# Tabulated density, Grüneisen parameter and heat capacity at 300 K of crystals that contain cadmium

The following table contains calculated values of the density, Grüneisen parameter and heat capacity at 300 K for 15 crystals that contain cadmium. The calculations were performed in UPET 0.3.1 with PET-OMAD-S.

```
crystal            structure  density (g/cm³)  Grüneisen parameter at 300 K  isobaric heat capacity at 300 K (J/(K·mol of atoms))
CdAu3             Cu3Au type             16.7                          2.89                                                 25.61
Cd3Pd2                 P-3m1              9.5                          2.41                                                 25.11
Cd3SnTe4              P4/mmm              7.2                          1.99                                                 25.48
LiCd                   Fd-3m              5.5                          1.56                                                 23.88
ScCd               CsCl type              6.2                          1.55                                                 24.50
SrCd2Sb2               P-3m1              6.2                          1.52                                                 25.01
KCdSb                 P4/nmm              4.9                          1.51                                                 25.46
Ca3TlCd2               P-3m1              5.6                          1.44                                                 24.93
CsCdF3      cubic perovskite              5.6                          1.31                                                 23.67
ZnCdTeSe                Pmm2              5.7                          0.73                                                 24.18
ZnCd2HgTe4             P-4m2              6.4                          0.51                                                 24.38
Cd3HgS4                P-43m              5.6                          0.50                                                 23.30
CdHgSeS                 P3m1              6.6                          0.49                                                 23.85
Cd2SeS                 P-4m2              5.3                          0.48                                                 23.70
Cd4Te3Se               P-43m              5.8                          0.37                                                 24.32
```

In general, crystals with a larger Grüneisen parameter also have a higher heat capacity at 300 K, although the relation is not strict. One exception is CsCdF3, compared with Cd4Te3Se. Although the Grüneisen parameter of CsCdF3 is larger (1.31 against 0.37), its heat capacity at 300 K (23.67 J/(K·mol of atoms)) is lower than that of Cd4Te3Se (24.32 J/(K·mol of atoms)). Of the crystals in the table, CdAu3 has the highest heat capacity at 300 K, at 25.61 J/(K·mol of atoms), and Cd3HgS4 has the lowest, at 23.30 J/(K·mol of atoms). A mean heat capacity at 300 K of 23.62 J/(K·mol of atoms) is obtained for the 3 crystals that contain sulfur, against 24.71 J/(K·mol of atoms) for all others.